Here we collect the elastic constant C33, elastic constant C11 and formation energy of 6 crystals that contain magnesium. The values come from calculations with optB88-vdW, run in SIESTA 5.4.2.

| crystal | C33 (GPa) | C11 (GPa) | formation energy (eV/atom) |
|---|---|---|---|
| MgSnO2 (P4mm) | 15 | 94 | -2.0492 |
| Mg3Se2S (I-4m2) | 63 | 79 | -1.4918 |
| LiMgSb (P4/nmm) | 65 | 79 | -0.5543 |
| LiMgBi (P4/nmm) | 55 | 64 | -0.4234 |
| Mg2InAgSe4 (I-42m) | 54 | 59 | -0.8724 |
| K2MgI4 (I4/mmm) | 36 | 37 | -1.8131 |

In this table, the elastic constant C33 of LiMgSb is the highest, at 65 GPa. That of MgSnO2 is the lowest, at 15 GPa. Crystals with a higher formation energy mostly have a higher elastic constant C33 as well. LiMgBi and Mg3Se2S break the pattern. The formation energy is -0.4234 eV/atom for LiMgBi and -1.4918 eV/atom for Mg3Se2S. The elastic constant C33 is 55 GPa for LiMgBi and 63 GPa for Mg3Se2S, so that of LiMgBi is lower.